Mean nearest-neighbour distance, minimum optical phonon frequency and maximum zone-centre phonon frequency without LO shift of crystals of space group Amm2 from calculation

For 7 crystals of space group Amm2, the mean nearest-neighbour distance, minimum optical phonon frequency and maximum zone-centre phonon frequency without LO shift given in the table were obtained from r2SCAN calculations performed with VASP 6.6.1.

| crystal | mean nearest-neighbour distance (Å) | min. optical phonon at Γ (cm⁻¹) | max. phonon at Γ, no LO shift (cm⁻¹) |
|---|---|---|---|
| BaSn2PbO6 | 2.169 | −26.69 | 705.64 |
| B4PN3 | 1.634 | 301.47 | 1122.81 |
| Al4BiP3 | 2.416 | 49.89 | 431.61 |
| BaTiO3 | 2.077 | −74.21 | 529.95 |
| Si7C | 2.143 | 105.96 | 629.63 |
| AlB3P4 | 2.026 | 128.59 | 747.41 |
| AlB3Sb4 | 2.341 | 47.96 | 583.56 |

In general, a higher maximum zone-centre phonon frequency without LO shift goes along with a smaller mean nearest-neighbour distance in this set. For BaSn2PbO6 and BaTiO3 the tendency does not hold. With 705.64 cm⁻¹, the maximum zone-centre phonon frequency without LO shift of BaSn2PbO6 is higher than the 529.95 cm⁻¹ of BaTiO3, yet its mean nearest-neighbour distance, 2.169 Å, is larger than 2.077 Å.

Imaginary phonon frequencies are reported in the table as negative numbers. Where they occur, the structure is not dynamically stable in the form considered.